## Calculated maximum atomic orbital moment and maximum atomic spin moment of crystals that contain cobalt

The table lists the maximum atomic orbital moment and maximum atomic spin moment of 11 crystals that contain cobalt, calculated with r2SCAN+SOC in VASP 6.6.1. Before these calculations, the structures were relaxed using PBEsol. The column of mean atomic mass is taken from the formula alone.

```
crystal   structure  max. orbital moment of an atom (μB)  max. spin moment of an atom (μB)  mean atomic mass (u)
CoPd5          C2/m                                0.091                             2.313                 98.51
CoNi      CsCl type                                0.080                             1.925                 58.81
CoNi5          C2/m                                0.078                             1.927                 58.73
CoCu5          C2/m                                0.070                             1.839                 62.78
CoNi           R-3m                                0.069                             1.864                 58.81
CoNi         P4/mmm                                0.068                             1.927                 58.81
Fe3Co2       I4/mmm                                0.059                             2.965                 57.08
GaFe3Co4     P4/mmm                                0.050                             3.008                 59.12
TiCo      CsCl type                                0.035                             1.268                 53.40
CdCoO2       P4/mmm                                0.030                             2.681                 50.84
MnCo      CsCl type                                0.024                             3.032                 56.94
```

Crystals with a higher mean atomic mass mostly have a larger maximum atomic orbital moment as well. The trend fails for GaFe3Co4 against CoNi5. With the higher mean atomic mass (59.12 u against 58.73 u), GaFe3Co4 has the smaller maximum atomic orbital moment (0.050 μB against 0.078 μB). Similar in mean atomic mass, at 58.81 u and 59.12 u, CoNi (CsCl type) and GaFe3Co4 differ clearly in maximum atomic orbital moment, at 0.080 μB and 0.050 μB.